Calculated bulk modulus and elastic constant C33 for crystals of space group P6/mmm

This table holds bulk modulus and elastic constant C33 for 10 crystals of space group P6/mmm. The values come from PET-OMAD-S calculations run in UPET.

```
crystal   bulk modulus (GPa)  C33 (GPa)
TiNbB4                245.32     394.48
TaMo2B6               271.83     350.16
ZrNbB4                227.53     345.87
LuCo3B2               218.22     340.20
HfNbB4                241.07     336.91
ScBe5                 101.65     244.83
LuB2                  178.14     224.47
SrGa2Au3               84.01     158.37
LaMg3Si2               55.44     119.20
NaHg2                  32.05      43.74
```

No crystal here exceeds the bulk modulus of TaMo2B6, which is 271.83 GPa, and none falls below that of NaHg2, which is 32.05 GPa. The bulk modulus and the elastic constant C33 tend to rise together: a higher bulk modulus usually comes with a higher elastic constant C33. TaMo2B6 and TiNbB4 go against this. The bulk modulus is 271.83 GPa for TaMo2B6 and 245.32 GPa for TiNbB4, while the elastic constant C33 is 350.16 GPa for TaMo2B6 and 394.48 GPa for TiNbB4, so TaMo2B6 has the lower elastic constant C33 despite its higher bulk modulus. A mean bulk modulus of 230.35 GPa holds for the 6 crystals that contain boron, compared with 68.29 GPa for the others. The bulk modulus shows no steady trend along TiNbB4 245.32 GPa, ZrNbB4 227.53 GPa, HfNbB4 241.07 GPa, although only one element is replaced, down its group.